**Films with (001) faces compared by work function and density of states near the Fermi level**

r2SCAN calculations in GPAW gave the work function and density of states near the Fermi level listed here for 10 films with (001) faces. Structures: relaxed with PBE before these calculations.

```
crystal,crystal structure,film,work function (eV),DOS within 0.2 eV of the Fermi level (states/eV per atom)
V2B3(001),Cmcm,8.9 Å,4.7,0.4
S(001),Cmmm,7.7 Å,4.9,0.4
In(001),bcc,17.1 Å,3.8,0.5
Pt(001),–,"10 Å, Pt at the surface",5.7,1.7
AlSb2As3(001),–,"8 Å, Sb at the surface",4.6,0.4
Al2Ga(001),Immm,13.0 Å,4.3,0.4
Rh(001),–,"12 Å, Rh at the surface",5.0,1.4
WMo6(001),C2/m,10.4 Å,3.8,0.9
TaC(001),–,"11 Å, Ta at the surface",3.6,0.3
Zr2HfN3(001),I4/mmm,20.6 Å,2.0,0.3
```

Where the density of states near the Fermi level is higher, the work function tends to be larger too. WMo6(001) goes against this: its density of states near the Fermi level is higher than that of V2B3(001) (0.9 states/eV per atom against 0.4 states/eV per atom), yet its work function is smaller (3.8 eV against 4.7 eV).